Nitrogen interstitials compared by maximum shift of a host atom and defect formation energy

The maximum shift of a host atom and defect formation energy of 10 nitrogen interstitials were calculated with UPET at the PET-OMAD-S level and are collected in the table.

```
crystal	crystal structure	defect	max. shift of a host atom (Å)	defect formation energy (eV)
CuO	P4_2/mmc	N interstitial, cell of 33 atoms	0.99	2.5
TaNb3N4	Pmm2	N interstitial, cell of 33 atoms	0.67	3.6
Y3Sc2InN6	Pmm2	N interstitial, cell of 25 atoms	0.63	1.7
PdGe	Pnma	N interstitial, cell of 33 atoms	0.62	2.3
VMoN2	P-3m1	N interstitial, cell of 37 atoms	0.47	3.0
Zr2HfN3	P-3m1	N interstitial, cell of 25 atoms	0.30	3.3
Cu2Sb	P4/nmm	N interstitial, cell of 25 atoms	0.27	2.3
Ti4AlGaC2	P-6m2	N interstitial, cell of 33 atoms	0.15	-1.4
TaAs	WC type	N interstitial, cell of 37 atoms	0.11	0.0
Hf2S	P6_3/mmc	N interstitial, cell of 25 atoms	0.09	-3.9
```

Of these crystals, the N interstitial in CuO has the largest maximum shift of a host atom, at 0.99 Å, whilst the N interstitial in Hf2S has the smallest maximum shift of a host atom, at 0.09 Å. Crystals with a larger maximum shift of a host atom tend to have a higher defect formation energy as well. Not every pair fits. The N interstitial in Y3Sc2InN6 has a maximum shift of a host atom of 0.63 Å and the N interstitial in Zr2HfN3 one of 0.30 Å, yet the defect formation energy of the N interstitial in Y3Sc2InN6 (1.7 eV) is lower than that of the N interstitial in Zr2HfN3 (3.3 eV).